**Results for crystals of two elements: calculated product of resistivity and mean free path and density of states at the Fermi level**

The table below lists the product of resistivity and mean free path and density of states at the Fermi level of 7 crystals of two elements, calculated with PBE in FLEUR MaX-R8.1. Prior to these calculations, all structures were relaxed with PBEsol.

| crystal | resistivity × mean free path (×10⁻¹⁶ Ω m²) | DOS at the Fermi level (states/eV per atom) |
|---|---|---|
| TiN (rock salt) | 5.957 | 0.41 |
| TaC (rock salt) | 6.931 | 0.32 |
| ZrN (rock salt) | 6.542 | 0.34 |
| ScAs (rock salt) | 37.829 | 0.13 |
| MoP (WC type) | 11.111 | 0.38 |
| WC (WC type) | 25.331 | 0.15 |
| ScP (rock salt) | 36.151 | 0.12 |

Of all entries, ScAs has the largest product of resistivity and mean free path and TiN the smallest product of resistivity and mean free path, at 37.829 ×10⁻¹⁶ Ω m² and 5.957 ×10⁻¹⁶ Ω m² respectively. Crystals with a larger product of resistivity and mean free path tend to have a lower density of states at the Fermi level, although the trend is not without exceptions. One departure from the trend concerns ScAs and ScP. With 37.829 ×10⁻¹⁶ Ω m² against 36.151 ×10⁻¹⁶ Ω m², ScAs has the larger product of resistivity and mean free path, but its density of states at the Fermi level (0.13 states/eV per atom) is higher than that of ScP (0.12 states/eV per atom).